Crystals that contain molybdenum: volume per atom, density and density of states near the Fermi level

This table holds volume per atom, density and density of states near the Fermi level for 10 crystals that contain molybdenum. The values come from PBE calculations in VASP.

| crystal | volume per atom (Å³) | density (g/cm³) | DOS within 0.2 eV of the Fermi level (states/eV per atom) |
|---|---|---|---|
| W3Mo (Pm-3n) | 16.1 | 16.7 | 0.3 |
| W5Mo2 (I4/mmm) | 16.1 | 16.4 | 0.5 |
| VMoAs2 (P-6m2) | 15.9 | 7.7 | 1.0 |
| TiMoSi2 (Pmc2_1) | 14.5 | 5.7 | 0.8 |
| Co4WMo3 (P-6m2) | 13.3 | 11.0 | 1.1 |
| HfMo2SiC2 (P3m1) | 13.1 | 8.9 | 0.8 |
| MoPbO3 (cubic perovskite) | 13.0 | 9.0 | 0.4 |
| La2MgMoO6 (R-3) | 12.8 | 6.4 | 0.5 |
| W3MoN4 (P3m1) | 11.9 | 12.3 | 0.7 |
| HfWMo2N4 (C2/m) | 10.6 | 12.0 | 0.4 |

Across these entries, density and volume per atom vary without a clear connection. Density is the mean atomic mass divided by the volume per atom. With mass in u and volume in Å³, multiplying by 1.6605 gives g/cm³.